Computed band gaps across crystals of space group Cm that contain selenium

Using VASP 6.6.1 with mBJ, we computed the band gaps for a set of 9 crystals of space group Cm that contain selenium, listed in the table that follows. Before these calculations, all structures had been relaxed with PBEsol. The column with the mean atomic mass needs no calculation, since it follows from the chemical formula.

| crystal | mean atomic mass (u) | band gap (eV) |
|---|---|---|
| Zn4TeSe3 | 78.25 | 2.30 |
| MgZn3Se2S2 | 55.31 | 3.12 |
| Sn4Se3S5 | 72.67 | 1.24 |
| Sn2Sb2Te4Se | 118.92 | 0.00 |
| Zn6Cd2SeS7 | 57.53 | 2.97 |
| TiSn3Se2S6 | 62.86 | 0.85 |
| Cd2Sn2SeS3 | 79.67 | 0.80 |
| MgPb3Se2S2 | 108.50 | 1.26 |
| Zn5CdSe3S3 | 64.37 | 2.95 |

- The largest band gap belongs to MgZn3Se2S2 and the smallest band gap to Sn2Sb2Te4Se, with 3.12 eV and 0.00 eV respectively.
- On the whole, the mean atomic mass and the band gap run against each other: where the mean atomic mass is higher, the band gap tends to be smaller.
- An exception to this trend shows up with Zn4TeSe3 and TiSn3Se2S6. Although Zn4TeSe3 has the higher mean atomic mass of the two (78.25 u against 62.86 u), its band gap is larger, at 2.30 eV against 0.85 eV.
- Splitting the table helps here: crystals that contain zinc (4 of them) average 2.83 eV in band gap, the remaining ones 0.83 eV.

Calculations like these don't tell us whether all of these crystals can actually be made, and some of them exist only on paper.